# The electron affinity, band gap and ionisation energy of films with (10-10) faces that contain nitrogen

My calculations with LDA in VASP 6.6.1 gave the electron affinity, band gap and ionisation energy of the 7 films with (10-10) faces that contain nitrogen shown in the table. All structures were taken from an earlier relaxation with PBEsol.

```
crystal            crystal structure                    film  electron affinity (eV)  band gap (eV)  ionisation energy (eV)
InN(10-10)                  wurtzite                  12.3 Å                    5.25            0.2                   5.462
Al3GaIn2N6(10-10)                  –  9 Å, In at the surface                    4.30            1.2                   5.506
GaN(10-10)                  wurtzite                   5.5 Å                    4.18            1.9                   6.079
Sc2Al3InN6(10-10)               P31m                  14.8 Å                    2.49            2.1                   4.579
Sc2Al3GaN6(10-10)                  –  9 Å, Sc at the surface                    2.04            2.1                   4.137
AlN(10-10)                  wurtzite                  16.2 Å                    3.18            2.8                   5.949
Al5GaN6(10-10)                  P31m                   9.4 Å                    3.32            2.8                   6.138
```

I found the largest electron affinity for InN(10-10), at 5.25 eV, while the smallest belongs to Sc2Al3GaN6(10-10), at 2.04 eV. There is a rough trend in the table. The crystals with a larger electron affinity usually have a smaller band gap. An example that breaks the pattern is AlN(10-10) compared with Sc2Al3GaN6(10-10). Its electron affinity (3.18 eV) is larger than that of Sc2Al3GaN6(10-10) (2.04 eV), and still its band gap (2.8 eV) is larger than the 2.1 eV of Sc2Al3GaN6(10-10).